The table below holds the c-axis lattice thermal conductivity at 300 K and mean nearest-neighbour distance for 7 crystals of space group R3m. All values are computed with r2SCAN in the unnamed plane-wave code.

```
crystal    c-axis lattice thermal conductivity at 300 K (W/(m K))  mean nearest-neighbour distance (Å)
AlGa3InN5                                                   33.20                                1.943
Ga3B2P5                                                     24.66                                2.137
Ga7Sb3As4                                                   14.72                                2.503
Ga5Sb4As                                                    18.16                                2.592
Al7Sb6As                                                    30.94                                2.625
Zn2Cd3Te5                                                    3.37                                2.734
In7Sb6As                                                     9.99                                2.795
```

Of all the crystals here, In7Sb6As has the largest mean nearest-neighbour distance (2.795 Å) and AlGa3InN5 the smallest mean nearest-neighbour distance (1.943 Å). Crystals with a higher c-axis lattice thermal conductivity at 300 K mostly have a smaller mean nearest-neighbour distance. This does not hold for Al7Sb6As and Ga7Sb3As4: Al7Sb6As has the higher c-axis lattice thermal conductivity at 300 K of the two, 30.94 W/(m K) against 14.72 W/(m K), and still the larger mean nearest-neighbour distance, 2.625 Å against 2.503 Å.